**A table of computed lattice parameter c, shear modulus and minimum optical phonon frequency for crystals of space group R3c**

We report the lattice parameter c, shear modulus and minimum optical phonon frequency of 9 crystals of space group R3c. All values were computed with PBE in VASP 6.6.1.

```
crystal    c (Å)  shear modulus (GPa)  min. optical phonon at Γ (cm⁻¹)
CrFeO3   13.6184                89.82                            172.7
AlInO3   13.5163                94.38                            140.6
LiTaO3   13.9261                84.53                            135.9
MgPbO3   14.5612                64.57                            125.1
RuBiO3   12.7398                52.56                             74.5
NiBiO3   13.4069                55.29                             70.8
HfZnO3   14.4614                77.20                             63.0
ZnSiSe3  17.3982                 8.84                             59.9
TaAgS3   17.2188                17.87                             42.2
```

A higher minimum optical phonon frequency usually goes with a higher shear modulus in this set. RuBiO3 and HfZnO3 form an exception. RuBiO3 leads in minimum optical phonon frequency, with 74.5 cm⁻¹ against 63.0 cm⁻¹. Its shear modulus is lower nonetheless, with 52.56 GPa against 77.20 GPa. The shear modulus reaches its maximum of 94.38 GPa for AlInO3. Its minimum, 8.84 GPa, belongs to ZnSiSe3.